Calculated Young's modulus and transverse speed of sound for a set of crystals that contain tellurium

Using PET-OMat-S within UPET 0.3.1, we calculated the Young's modulus and transverse speed of sound of 16 crystals that contain tellurium. The results are collected in the table.

```
crystal               structure  Young's modulus (GPa)  transverse speed of sound (km/s)
MgNiTe4                  P2_1/c                     58                               1.9
Hf6FeTeS                    P-6                    139                               2.1
Cd2TeS                     P3m1                     37                               1.6
Al4Te3S                   Pm-3m                     63                               2.3
LiCrTe2                   P-3m1                     82                               2.5
Zn2TeS                    P-4m2                     66                               2.3
MoTeS                     F-43m                     53                               1.8
Cd2TeS                    P-4m2                     40                               1.7
Sn6Te3Se2S                 C2/m                     52                               1.8
BeCu2GeTe2Se2                C2                     71                               2.2
FeBiTe3        cubic perovskite                     22                               1.0
TiPdTe2S2                  P2/m                     50                               1.9
ZrMoTe8                    P422                     46                               1.7
GeBiSbTe4                  C2/m                     27                               1.2
Zn3Cd3TeS5                 P3m1                     50                               2.0
Hg2TeSe                    P3m1                     35                               1.3
```

The highest transverse speed of sound in the table, 2.5 km/s, belongs to LiCrTe2, and the lowest, 1.0 km/s, to FeBiTe3. Crystals with a higher transverse speed of sound tend to have a higher Young's modulus. A counterexample is given by Al4Te3S and Hf6FeTeS. With a transverse speed of sound of 2.3 km/s, Al4Te3S exceeds Hf6FeTeS (2.1 km/s) in this respect, but its Young's modulus, 63 GPa, is lower than the 139 GPa found for Hf6FeTeS.

It should be borne in mind that such calculations do not indicate whether every crystal listed can be made. Some are known only on paper.